Scope: 17 crystals that contain cadmium. Quantities: maximum zone-centre phonon frequency without LO shift, elastic constant C11 and elastic constant C12. All were calculated with MACE-MPA-0 in MACE 0.3.16.

```
crystal,structure,"max. phonon at Γ, no LO shift (cm⁻¹)",C11 (GPa),C12 (GPa)
Li2LaCd,Heusler,242,36,17
MgZn2CdTe4,P-4m2,258,64,18
EuZnCdP2,P3m1,267,112,41
LaCd2Ge2,P-3m1,134,113,41
MgCd4S5,R3m,344,73,46
Cd4Bi2O,I4/mmm,315,78,51
ZnCd2Ag4Pd,R-3m,147,125,76
ZnCd2N2,I4/mmm,629,173,88
MgCdCuO3,P3m1,539,139,92
Zn4CdAu2Ir,R-3m,163,159,100
Nb4AlCdC2,P-6m2,525,242,103
Hf4Cd3SnO12,Im-3,731,307,109
MgScGa3CdO8,R3m,671,245,110
BaCaCd2O4,P4/mmm,510,193,115
CdPtRhBi,F-43m,119,105,116
ZrCd2SiO6,Fm-3m,853,292,126
ZrCdO3,R3c,701,267,142
```

The maximum zone-centre phonon frequency without LO shift ranges from 119 cm⁻¹ for CdPtRhBi to 853 cm⁻¹ for ZrCd2SiO6. In most cases, a higher maximum zone-centre phonon frequency without LO shift goes with a higher elastic constant C11. An exception: MgCd4S5 has a higher maximum zone-centre phonon frequency without LO shift than ZnCd2Ag4Pd (344 cm⁻¹, 147 cm⁻¹), but a lower elastic constant C11 (73 GPa, 125 GPa). Grouped by whether they contain oxygen: mean maximum zone-centre phonon frequency without LO shift is 617 cm⁻¹ for the 7 that do and 283 cm⁻¹ for those that do not.